The table below gives the lattice parameter a, effective electron mass and band gap of 6 crystals of space group P-4m2 that contain sulfur, calculated with r2SCAN+rVV10 in VASP.

```
crystal,a (Å),electron mass (mₑ),band gap (eV)
Zn2TeS,4.07,0.168,1.388
Zr3HfS8,4.39,0.226,1.167
Cd2SeS,4.24,0.116,1.188
Cd2TeS,4.40,0.108,0.900
HgPbS2,4.37,0.271,0.694
Mg2TeS,4.29,0.286,2.130
```

- Of all the crystals listed, Mg2TeS has the largest band gap (2.130 eV) and HgPbS2 the smallest (0.694 eV).
- Compare band gap and lattice parameter a and you find that the larger the band gap, the smaller the lattice parameter a, in most but not all cases.
- Zr3HfS8 and HgPbS2 run against this: Zr3HfS8 has the larger band gap (1.167 eV against 0.694 eV), yet its lattice parameter a is larger (4.39 Å against 4.37 Å).
- The 3 crystals that contain tellurium have a mean band gap of 1.473 eV. For the others the mean is 1.016 eV.